**Calculated effective electron mass and mean nearest-neighbour distance of crystals that contain yttrium**

For 9 crystals that contain yttrium, the effective electron mass and mean nearest-neighbour distance given here were calculated with PBEsol, using SIESTA 5.4.2. Unlike the other columns, the mean atomic mass is obtained from the formula alone and not from the calculations.

```
crystal	structure	electron mass (mₑ)	mean nearest-neighbour distance (Å)	mean atomic mass (u)
YAgTeS	R3m	1.0	2.80	89.11
La5YO9	Cm	1.4	2.36	61.83
Y2SeO2	P-3m1	0.6	2.40	57.76
Y4Sc2GaInN8	Cm	0.3	2.28	46.38
YScTaNbO8	P2	2.2	1.96	44.64
YAl2Ga4InN8	Cm	0.2	1.95	40.54
YAlN2	R-3m	0.3	2.21	35.98
YAlN2	P4/mmm	0.1	2.28	35.98
YScSi2O7	C2	1.8	1.73	27.46
```

Of all entries, the effective electron mass is largest for YScTaNbO8 and smallest for YAlN2 (P4/mmm), the values being 2.2 mₑ and 0.1 mₑ respectively. The values of the effective electron mass and of the mean atomic mass appear largely unrelated in the present selection. Of the crystals listed, 4 contain nitrogen. Their effective electron mass averages 0.2 mₑ, while the remaining crystals average 1.4 mₑ.